For 13 crystals that contain sulfur, the minimum direct gaps were calculated in VASP with HSEsol, and the table collects the results. All structures had first been relaxed with rVV10. The mean atomic mass was not a calculated result but followed from the formula.

| crystal | structure | minimum direct gap (eV) | mean atomic mass (u) |
|---|---|---|---|
| Al4TeSeS2 | P3m1 | 1.885 | 47 |
| Sn2S3 | Pnma | 1.136 | 67 |
| PtSn3S8 | P-3m1 | 2.014 | 67 |
| ZrSeS | P3m1 | 1.993 | 67 |
| WMoS4 | P-6m2 | 1.971 | 68 |
| Ga4TeSeS2 | P3m1 | 0.991 | 69 |
| GaInSeS | P-6m2 | 1.105 | 74 |
| GeBi2Sb2S7 | P3m1 | 0.920 | 80 |
| PtGeSe2S2 | P2/m | 0.772 | 82 |
| W3MoSe2S6 | P3m1 | 1.374 | 83 |
| Mo4Te3Se4S | Pm | 1.199 | 93 |
| HfSeS | P3m1 | 2.362 | 97 |
| GeBi2Te2S2 | R3m | 1.282 | 116 |

Of all entries, the minimum direct gap was largest for HfSeS (2.362 eV) and smallest for PtGeSe2S2 (0.772 eV). The values showed no evident connection between mean atomic mass and minimum direct gap.

The mean atomic mass of WMoS4 (68 u) was close to that of Ga4TeSeS2 (69 u), yet their minimum direct gap differed clearly, 1.971 eV against 0.991 eV. The mean minimum direct gap was 0.991 eV for the 3 crystals that contain germanium, against 1.603 eV for the rest.

Calculations of this kind do not tell whether every crystal here can be made. Some of them exist only on paper.